For 14 point defects in crystals that contain bismuth, the maximum shift of a host atom and defect formation energy were computed with PBE+D3(BJ), using Quantum ESPRESSO 7.5. The results are given in the table.

```
crystal,crystal structure,defect,max. shift of a host atom (Å),defect formation energy (eV)
In2BiSb,P4mm,"In-on-Sb antisite, cell of 32 atoms",0.10,0.39
Bi2SbTe3,P3m1,"Bi vacancy (site 3 of 4), cell of 35 atoms",0.42,1.69
Bi3SbTe6,R3m,"Bi-on-Te antisite (site 4 of 6), cell of 30 atoms",0.07,0.75
LiBiO2,Pmm2,"O vacancy (next to 2 Li), +4.5% biaxial strain in the (100) plane, cell of 31 atoms",0.31,3.97
BiSb3Te6,R3m,"Te vacancy (site 2 of 6), cell of 29 atoms",0.17,1.64
BiTe,P-3m1,"B interstitial, cell of 37 atoms",0.42,3.26
CuBiSCl2,Cmcm,"Bi-on-S antisite, cell of 30 atoms",0.81,2.31
BiSe,P-3m1,"Bi vacancy (site 3 of 3), cell of 35 atoms",0.21,2.33
Bi4Se3,R-3m,"Bi vacancy (next to 6 Se), cell of 27 atoms",0.30,1.07
BiSbTe3,R-3m,"Bi vacancy, cell of 29 atoms",0.45,2.31
Bi2Te3,R-3m,"Te vacancy (6-fold site), −2.25% biaxial strain in the (0001) plane, cell of 34 atoms",0.17,1.52
BiSbTe2Se,R3m,"Sb-on-Se antisite, cell of 35 atoms",0.08,0.88
BiF5,I4/m,"Bi vacancy, cell of 23 atoms",2.22,11.57
BiSCl,Pnma,"S vacancy, cell of 23 atoms",0.49,1.74
```

The defect formation energy is highest for the Bi vacancy in BiF5 (11.57 eV) and lowest for the In-on-Sb antisite in In2BiSb (0.39 eV). The defect formation energy and the maximum shift of a host atom tend to go together in this table: a higher defect formation energy usually comes with a larger maximum shift of a host atom. The O vacancy in LiBiO2 and the S vacancy in BiSCl go against this trend. The O vacancy in LiBiO2 has the higher defect formation energy of the two (3.97 eV against 1.74 eV), yet its maximum shift of a host atom (0.31 Å) is smaller than that of the S vacancy in BiSCl (0.49 Å).

The defects are neutral, and their energies are for atoms exchanged with the pure elements.